For 10 point defects in crystals that contain yttrium we calculated the distance to the site's neighbours and change in volume per atom with SevenNet-0 in SevenNet, and the results are gathered in the table below.

```
crystal,crystal structure,defect,mean distance to neighbours (Å),change in volume (%)
YSc2N3,P-3m1,"Ge-doped, cell of 24 atoms",2.57,6.185
YScSi2O7,C2,14.3% N,1.71,2.506
YVO4,I4_1/a,"Hf-doped, cell of 24 atoms",1.97,2.381
LaYO3,P3m1,"Pb-doped, cell of 30 atoms",2.36,1.691
YAlO3,R32,"Mg-doped, cell of 40 atoms",2.16,1.654
YNi2B2C,I4/mmm,25% Cu,2.17,1.384
YCrO4,I4_1/a,"Ca-doped, cell of 24 atoms",2.47,1.101
YNbNi2Sn2,R3m,"Ca-doped, cell of 24 atoms",3.02,0.108
YZn5,P6/mmm,25% Lu,3.27,-0.523
Y2CdP2Br2,R3m,12.5% Se,2.92,-1.282
```

Looking at the distance to the site's neighbours, the values span from 1.71 Å for YScSi2O7 with 14.3% N to 3.27 Å for YZn5 with 25% Lu. The change in volume per atom and the distance to the site's neighbours broadly move in opposite directions here, with a larger change in volume per atom typically paired with a smaller distance to the site's neighbours. The tendency does not hold for Ge-doped YSc2N3 and Mg-doped YAlO3. Although the change in volume per atom of Ge-doped YSc2N3 is larger (6.185 % against 1.654 %), its distance to the site's neighbours is larger than that of Mg-doped YAlO3 (2.57 Å against 2.16 Å).